This covers 7 crystals of space group P4mm. The density of states near the Fermi level, basal-plane product of resistivity and mean free path, c-axis Drude plasma energy and Fermi velocity in the table were all obtained from PBEsol calculations in VASP 6.6.1.

```
crystal   DOS within 0.2 eV of the Fermi level (states/eV per atom)  basal-plane product of resistivity and mean free path (×10⁻¹⁶ Ω m²)  c-axis Drude plasma energy (eV)  mean Fermi velocity (×10⁵ m/s)
AlNiRuMo                                                      0.732                                                                 7.12                              3.6                             3.7
CoCu2Pt                                                       0.671                                                                 8.85                              5.2                             3.6
NiCuIrRu                                                      0.870                                                                 6.90                              4.1                             3.4
TiAlCuRh                                                      0.758                                                                 9.83                              4.4                             3.2
AlCuIrRu                                                      0.863                                                                 7.53                              3.1                             2.7
CuRuMo2                                                       1.014                                                                 9.63                              4.1                             2.6
Ti2CoCu                                                       1.047                                                                11.69                              3.5                             2.0
```

The highest density of states near the Fermi level here belongs to Ti2CoCu, at 1.047 states/eV per atom. The lowest density of states near the Fermi level belongs to CoCu2Pt, at 0.671 states/eV per atom. The density of states near the Fermi level and the Fermi velocity tend to move in opposite directions here. Where the density of states near the Fermi level is higher, the Fermi velocity is usually lower.

A case that breaks the pattern is AlNiRuMo. Its density of states near the Fermi level is higher than that of CoCu2Pt (0.732 states/eV per atom vs. 0.671 states/eV per atom), and still its Fermi velocity is higher, 3.7 ×10⁵ m/s against 3.6 ×10⁵ m/s for CoCu2Pt. NiCuIrRu and AlCuIrRu have nearly the same density of states near the Fermi level (0.870 states/eV per atom and 0.863 states/eV per atom), but clearly different values of Fermi velocity: 3.4 ×10⁵ m/s and 2.7 ×10⁵ m/s.